Density and volume per atom of crystals of space group Cm

We calculated the density and volume per atom of 12 crystals of space group Cm with PBEsol. The calculations used Quantum ESPRESSO. The table gives the results. Unlike the other columns, the mean atomic mass needs no calculation. The formula gives it.

\begin{tabular}{lrrr}
\hline
crystal & density (g/cm³) & volume per atom (Å³) & mean atomic mass (u) \\
\hline
AlGa2InO6 & 5.52 & 11.35 & 37.72 \\
Al2In4AsPN4 & 5.49 & 17.02 & 56.26 \\
AlGa2InPN3 & 5.21 & 14.11 & 44.28 \\
AlIn5As6 & 5.34 & 27.23 & 87.55 \\
AlGa3In2P6 & 4.14 & 21.79 & 54.30 \\
Al2GaInAs2P2 & 4.11 & 22.72 & 56.29 \\
TaVCdO6 & 6.51 & 12.48 & 48.92 \\
Zn2TeSe & 5.58 & 25.08 & 84.33 \\
Ga2PN & 5.00 & 15.31 & 46.11 \\
Sc2AlIn3N6 & 5.37 & 14.07 & 45.45 \\
Hg5Se2S3 & 7.79 & 26.78 & 125.71 \\
YSc4Al2N7 & 4.58 & 10.90 & 30.05 \\
\hline
\end{tabular}

The volume per atom is largest for AlIn5As6, at 27.23 Å³, and smallest for YSc4Al2N7, at 10.90 Å³. Volume per atom and mean atomic mass mostly rise together. A larger volume per atom usually comes with a higher mean atomic mass. Compare AlGa2InPN3 with TaVCdO6. The volume per atom of AlGa2InPN3 is larger, at 14.11 Å³ against 12.48 Å³. But its mean atomic mass is lower, at 44.28 u against 48.92 u. The 5 crystals that contain nitrogen have a mean volume per atom of 14.28 Å³. The others have a mean of 21.06 Å³.